Maximum atomic spin moment, volume per atom and formation energy computed for crystals that contain tin

The table below lists the maximum atomic spin moment, volume per atom and formation energy of 8 crystals that contain tin, calculated with PBE+U in VASP 6.6.1.

```
crystal,max. spin moment of an atom (μB),volume per atom (Å³),formation energy (eV/atom)
GdNb6Sn5 (R-3m),6.9,21.3,-0.312
EuPt5Sn (R-3),6.7,19.1,-0.562
Ni4Sn2As2O13 (Imm2),1.8,11.3,-1.482
CsNiSnO4 (P2_1),2.1,20.1,-1.501
MnSn2Pb2O8 (P2_1/m),4.5,15.6,-1.624
K2Ni2Sn2O7 (P-31m),1.8,14.0,-1.683
CrSnBO5 (P3_121),1.1,13.3,-2.019
Rb2Mn3SnF12 (R-3m),4.7,18.7,-2.964
```

Reading down the maximum atomic spin moment column, the largest value is that of GdNb6Sn5, 6.9 μB, and the smallest value is that of CrSnBO5, 1.1 μB. As a rule, though not without exception, a crystal with a larger volume per atom also has a larger maximum atomic spin moment.

Compare CsNiSnO4 and Rb2Mn3SnF12: the volume per atom is 20.1 Å³ for CsNiSnO4 and 18.7 Å³ for Rb2Mn3SnF12, so CsNiSnO4 has the larger volume per atom. Its maximum atomic spin moment, however, is smaller: 2.1 μB against 4.7 μB. Split the table into the 5 crystals that contain oxygen and the rest. The mean maximum atomic spin moment is 2.3 μB for the first group and 6.1 μB for the second.